# Computed maximum atomic spin moment and band gap of selected crystals of space group Immm that contain oxygen

I calculated the maximum atomic spin moment and band gap for 12 crystals of space group Immm that contain oxygen with r2SCAN, using VASP, and list the results below.

```
crystal   max. spin moment of an atom (μB)  band gap (eV)
Nb3VO8                                2.17            0.0
Sr3Ni2O5                              0.39            0.0
Sr3Mn2O5                              3.40            0.0
Ir3WO8                                0.23            0.0
NbV2SnO8                              1.45            0.0
Mo3PbO8                               1.51            0.0
Sr2FeO3                               3.59            0.2
Ti3VO8                                0.97            0.3
NbVSn2O8                              1.83            0.5
RuSi3O8                               1.47            0.6
RuGe3O8                               1.48            0.8
VSn3O8                                1.01            1.0
```

The maximum atomic spin moment ranges from 0.23 μB for Ir3WO8 to 3.59 μB for Sr2FeO3. I see no clear relation between band gap and maximum atomic spin moment in this table.